### Table of minimum direct gap and formation energy for crystals that contain arsenic

For 7 crystals that contain arsenic, we calculated the minimum direct gap and formation energy with rev-vdW-DF2, using Quantum ESPRESSO 7.5. The results are collected in the table. The mean atomic mass follows from the formula of each crystal, so it is not a calculated result.

\begin{tabular}{lrrr}
\hline
crystal & minimum direct gap (eV) & formation energy (eV/atom) & mean atomic mass (u) \\
\hline
B8AsN7 (Fmm2) & 2.067 & -0.76 & 16 \\
AsP5 (Cm) & 0.293 & 0.03 & 38 \\
GaAsP2S6 (P2\_1) & 0.945 & -0.28 & 40 \\
As2S3 (P2\_1/c) & 1.857 & -0.22 & 49 \\
GaInAsI (P-6m2) & 0.206 & -0.21 & 97 \\
Tl3AsSeS2 (Cm) & 0.896 & -0.36 & 119 \\
GeBi2As2I2 (R-3m) & 0.181 & -0.25 & 128 \\
\hline
\end{tabular}

In most cases, the crystals whose mean atomic mass is higher are those whose minimum direct gap is smaller. As2S3 and AsP5 go against this tendency. The mean atomic mass is 49 u for As2S3 and 38 u for AsP5, so it is higher for As2S3, but the minimum direct gap of As2S3 is larger: 1.857 eV compared with 0.293 eV. The minimum direct gap ranges from 0.181 eV for GeBi2As2I2 to 2.067 eV for B8AsN7.